# Calculated volume per atom and elastic constant C12 of crystals of four elements

Below are 14 crystals of four elements with their volume per atom and elastic constant C12, as calculated in MACE 0.3.16 with MACE-MPA-0. The mean atomic mass is simply derived from the formula, so it does not depend on the calculations.

```
crystal             volume per atom (Å³)  mean atomic mass (u)  C12 (GPa)
AgAuPdBi (R-3m)                     20.0                155.06      81.48
ScGaAgPt (F-43m)                    17.1                104.41     109.00
Al2Ga3Bi2As3 (R3m)                  27.6                 90.59      31.71
LaGdSeO2 (P3m1)                     19.6                 81.43      69.27
SrCdSnH2 (P3m1)                     19.1                 64.15      44.34
EuZrSO2 (P4/mmm)                    18.0                 61.45      83.39
Ba2TiMoS6 (P-3m1)                   23.2                 61.08      36.38
ZrHfCrN3 (P3m1)                     10.7                 60.62     164.11
Cd2SiSnO6 (Fm-3m)                   11.1                 46.76     139.27
TiFe2BiO6 (R3)                      12.2                 46.45     104.22
Mg2Zn2HgO5 (R3m)                    13.3                 46.00      77.56
Ba2ZrSi2O8 (P4bm)                   15.9                 42.31      74.11
YAl2InO6 (P-3m1)                    11.7                 35.37     121.43
AlBPN (P3m1)                        11.7                 20.69      83.77
```

The elastic constant C12 ranges from 31.71 GPa for Al2Ga3Bi2As3 up to 164.11 GPa for ZrHfCrN3. On the whole, the elastic constant C12 and the volume per atom move in opposite directions: a higher elastic constant C12 tends to come with a smaller volume per atom. AgAuPdBi and SrCdSnH2 go the other way. Although the elastic constant C12 of AgAuPdBi (81.48 GPa) is higher than that of SrCdSnH2 (44.34 GPa), the volume per atom of AgAuPdBi (20.0 Å³) is larger than that of SrCdSnH2 (19.1 Å³). Likewise, ScGaAgPt has the higher elastic constant C12 when set against Mg2Zn2HgO5 (109.00 GPa and 77.56 GPa), yet its volume per atom is larger, with 17.1 Å³ for ScGaAgPt and 13.3 Å³ for Mg2Zn2HgO5.

Whether all of these crystals can be made is not something these calculations show, and a few of them exist only on paper.